Here we collect calculated volume per atom and band gap for 11 crystals of space group P-42m. The calculations used PBEsol and were run in VASP. Calculations of this kind do not tell us whether all of these crystals can actually be made, and some of them exist only on paper.

| crystal | volume per atom (Å³) | band gap (eV) |
|---|---|---|
| Si2Ge5C | 18.99 | 0.0 |
| Ga2Au4Sn4BiSb | 23.93 | 0.0 |
| MnAgPtPb | 17.81 | 0.0 |
| Si5SnC2 | 15.61 | 0.0 |
| ZnCdHg2Te4 | 32.75 | 0.0 |
| Cu2HgI4 | 32.11 | 0.3 |
| B4Sb2AsP | 15.09 | 0.7 |
| Ag2HgI4 | 36.17 | 1.0 |
| MgZnCd2Te4 | 32.35 | 1.1 |
| NaCaYCu2S4 | 22.90 | 1.2 |
| Al2GaInP4 | 21.50 | 1.5 |

In this table there is no clear relation between the volume per atom and the band gap. Averaged over the 3 crystals that contain mercury, the volume per atom is 33.68 Å³. For the remaining crystals the mean is 21.02 Å³. Cu2HgI4 and MgZnCd2Te4 have nearly the same volume per atom (32.11 Å³ and 32.35 Å³) but clearly different band gaps: 0.3 eV and 1.1 eV.